Calculated distance to the site's neighbours and change in volume per atom for point defects in crystals that contain arsenic

Calculations with PET-MAD-S 1.6 in UPET gave the distance to the site's neighbours and change in volume per atom of 11 point defects in crystals that contain arsenic shown in the table.

```
crystal	crystal structure	defect	mean distance to neighbours (Å)	change in volume (%)
Cu3AsS4	P-43m	Si-doped, cell of 32 atoms	2.161	-1.3
GaAlAs2	Cm	12.5% Si	2.416	-0.4
GaInAs2	P3m1	Zn-doped, cell of 32 atoms	2.429	-1.8
Ga4InAs5	R3m	Zn-doped, cell of 30 atoms	2.448	-0.5
SrCu4As2	R-3m	25% S	2.505	1.6
Ga2SbAs	R3m	25% Sn	2.572	-0.1
NbAs	I4_1md	5.56% Mo	2.595	-0.5
TiAs	P6_3/mmc	Ta-doped, cell of 32 atoms	2.611	0.2
Al7GaSb4As4	Cm	7.14% Cd	2.679	0.9
AlInSbAs	R3m	Pb-doped, cell of 28 atoms	2.812	1.2
Y2AsBr3	P4/mmm	Se-doped, cell of 24 atoms	2.963	0.2
```

The data show a general tendency for change in volume per atom to increase as distance to the site's neighbours increases. One exception: distance to the site's neighbours is 2.963 Å for Se-doped Y2AsBr3 and 2.505 Å for SrCu4As2 with 25% S, while change in volume per atom is 0.2 % for Se-doped Y2AsBr3 and 1.6 % for SrCu4As2 with 25% S, so the change in volume per atom of Se-doped Y2AsBr3 is smaller despite its larger distance to the site's neighbours.